The table covers 6 films with (010) faces. Each row gives the electron affinity, surface energy and band gap as calculated with PBEsol in the unnamed code.

| crystal | crystal structure | film | electron affinity (eV) | surface energy (J/m²) | band gap (eV) |
|---|---|---|---|---|---|
| ThZrTiO6(010) | Cm | 5.8 Å | 2.8 | 1.0 | 3.2 |
| La2ScInO6(010) | P2_1/c | 5.7 Å | 2.0 | 1.1 | 3.0 |
| GaHO2(010) | Pnma | 5.9 Å | 4.5 | 1.1 | 3.0 |
| Li3AlGa2O6(010) | Cm | 4.6 Å | 3.8 | 0.9 | 2.5 |
| SnPb4TeSe4(010) | R3m | 8.7 Å | 3.8 | 0.3 | 0.8 |
| Pb2TeSe(010) | C2/m | 11.1 Å | 4.3 | 0.4 | 0.2 |

The band gap ranges from 0.2 eV for Pb2TeSe(010) up to 3.2 eV for ThZrTiO6(010). There is a tendency for the band gap to be larger where the surface energy is higher. An exception to this is La2ScInO6(010) compared with ThZrTiO6(010). Its surface energy is higher (1.1 J/m² against 1.0 J/m²), and still its band gap (3.0 eV) is smaller than that of ThZrTiO6(010) (3.2 eV).